# Computed mean nearest-neighbour distance and density for crystals that contain strontium

Listed below are the mean nearest-neighbour distance and density of 10 crystals that contain strontium, as calculated with PBE in CP2K 2026.2. Unlike the other quantities, the mean atomic mass was not calculated but derived from the formula.

```
crystal       structure  mean nearest-neighbour distance (Å)  mean atomic mass (u)  density (g/cm³)
BaSr2MgSn2O8      P-3m1                               2.0967                 50.16            5.126
Sr2NiWO6          Fm-3m                               2.1122                 51.38            6.784
Sr2ZrTiO6          I4/m                               2.1309                 41.03            5.114
Sr2ScNbO6        P4/mmm                               2.1549                 40.91            4.956
BaSrPt2AsP         P3m1                               2.7627                120.17            8.055
Ba3SrO4           Pm-3m                               2.7769                 70.45            5.463
Sr2SbF           P4/mmm                               2.8173                 79.00            4.336
SrHfCu2Sb4         P4mm                               2.9034                110.03            7.684
SrZrSb2            R-3m                               3.0651                105.59            5.692
SrCa3Hg2Sn2       P-4m2                               3.3690                105.81            5.841
```

- The mean nearest-neighbour distance is largest for SrCa3Hg2Sn2 (3.3690 Å) and smallest for BaSr2MgSn2O8 (2.0967 Å).
- A broad positive relation between mean nearest-neighbour distance and mean atomic mass is seen: the crystals with a larger mean nearest-neighbour distance mostly show a higher mean atomic mass.
- The tendency does not hold for SrZrSb2 and BaSrPt2AsP. With a mean nearest-neighbour distance of 3.0651 Å, SrZrSb2 exceeds BaSrPt2AsP (2.7627 Å), but its mean atomic mass, 105.59 u, is lower than that of BaSrPt2AsP, 120.17 u.
- Despite almost equal mean nearest-neighbour distances, 2.7627 Å for BaSrPt2AsP and 2.7769 Å for Ba3SrO4, the two differ markedly in mean atomic mass: 120.17 u against 70.45 u.